### Crystals that contain tantalum: minimum direct gaps

The following table presents calculated values of the minimum direct gaps for 9 crystals that contain tantalum. The calculations were performed in CP2K with rev-vdW-DF2. The crystal structures used in these calculations had previously been relaxed with PBEsol. Unlike the other columns, the mean atomic mass is not calculated but is determined by the formula alone.

```
crystal,structure,mean atomic mass (u),minimum direct gap (eV)
TaNO,C2/m,70.32,2.5
LaTa3O9,C2/m,63.52,2.5
Ta2O5,C2/m,63.13,3.4
Sr2TaInO6,I4/m,56.70,4.3
Ta2NbSbO10,Pm,52.61,2.2
Sr2TaGaO6,I4/m,52.19,4.2
Sr2TaAlO6,I4/m,47.92,3.7
LiTaO3,P4/mbm,47.18,2.9
Li4TaNb2BiO12,R3,39.77,2.2
```

In the sequence Sr2TaAlO6 3.7 eV, Sr2TaGaO6 4.2 eV, Sr2TaInO6 4.3 eV, where only one element changes down a group, each step brings a rise in the minimum direct gap. For the crystals considered here, the minimum direct gap and the mean atomic mass vary largely independently of each other. A mean minimum direct gap of 4.1 eV is found for the 3 crystals that contain strontium, compared with 2.6 eV for the rest of the table.